# Cohesive energies of crystals of space group P3m1, calculated values

I computed the cohesive energies for 12 crystals of space group P3m1 with Hartree-Fock, using VASP 6.6.1, and collect the results in the following table. Before these calculations, I relaxed the crystal structures with r2SCAN. The column of mean atomic mass needs no calculation, since the formula determines it.

```
crystal   cohesive energy (eV/atom)  mean atomic mass (u)
LiInTe2                        1.54                  94.2
AlAgS2                         2.33                  49.7
GaAgO2                         2.23                  52.4
AgGaS2                         1.77                  60.4
AlAgSe2                        1.98                  73.2
LiAlTe2                        1.80                  72.3
AlInSbAs                       1.72                  84.6
Si4GeC5                        4.24                  24.5
AlAgO2                         3.16                  41.7
AlInAsP                        2.01                  61.9
GaAlN2                         3.17                  31.2
Si4SnC5                        3.99                  29.1
```

The mean atomic mass and the cohesive energy tend to move in opposite directions: where the mean atomic mass is higher, the cohesive energy is mostly lower. One counterexample is AlAgSe2 compared with AgGaS2. Its mean atomic mass is higher (73.2 u versus 60.4 u), while its cohesive energy is higher (1.98 eV/atom versus 1.77 eV/atom).